The table lists the maximum zone-centre phonon frequency without LO shift and formation energy of 8 crystals of space group Pmn2_1, as calculated with PET-MAD-S 1.6 in UPET 0.3.1.

| crystal | max. phonon at Γ, no LO shift (cm⁻¹) | formation energy (eV/atom) |
|---|---|---|
| ScNbSi2 | 427 | -0.785 |
| YNbSi2 | 388 | -0.728 |
| LaNbSi2 | 342 | -0.618 |
| Hf2SiC | 600 | -0.610 |
| HfPtGe2 | 243 | -0.497 |
| Ru2AsP | 383 | -0.448 |
| Al2SbAs | 362 | -0.413 |
| OsBiP | 464 | -0.059 |

The highest formation energy in the table is found for OsBiP (-0.059 eV/atom), the lowest for ScNbSi2 (-0.785 eV/atom). No clear relation between the formation energy and the maximum zone-centre phonon frequency without LO shift is seen in this table. A mean formation energy of -0.685 eV/atom is found for the 4 crystals that contain silicon. For the others, the mean is -0.354 eV/atom. The formation energy increases steadily down the group in the series ScNbSi2 -0.785 eV/atom, YNbSi2 -0.728 eV/atom, LaNbSi2 -0.618 eV/atom, in which only one element is varied. Although the formation energy is almost equal for LaNbSi2 (-0.618 eV/atom) and Hf2SiC (-0.610 eV/atom), the maximum zone-centre phonon frequency without LO shift differs clearly, at 342 cm⁻¹ against 600 cm⁻¹.